Density and longitudinal speed of sound in a set of crystals of space group C2

For 11 crystals of space group C2, the density and longitudinal speed of sound given below were calculated with PET-OMat-S using UPET 0.3.1.

| crystal | density (g/cm³) | longitudinal speed of sound (km/s) |
|---|---|---|
| V2Si3Ge | 5.381 | 7.8 |
| BeCu2GeTe2Se2 | 5.508 | 4.1 |
| CsRbLa2Si8 | 4.103 | 4.5 |
| Al3InAg4Te8 | 5.290 | 3.4 |
| Ga4Ag2As2SeS3 | 4.847 | 4.3 |
| TiTaSi2Ge2 | 7.743 | 6.0 |
| Cu2NCl | 4.940 | 4.3 |
| Al2Ga2P3Cl3 | 3.142 | 5.4 |
| Si11Sn | 2.759 | 7.5 |
| Mg3Zn3Ga4N8 | 4.982 | 5.5 |
| HfV2O6 | 3.432 | 2.4 |

Of all entries, TiTaSi2Ge2 has the highest density (7.743 g/cm³) and Si11Sn has the lowest (2.759 g/cm³). Knowing the density of a crystal in this table says little about its longitudinal speed of sound. With densities of 5.381 g/cm³ and 5.290 g/cm³, V2Si3Ge and Al3InAg4Te8 are almost equal in this respect. Their longitudinal speeds of sound, 7.8 km/s and 3.4 km/s, are not.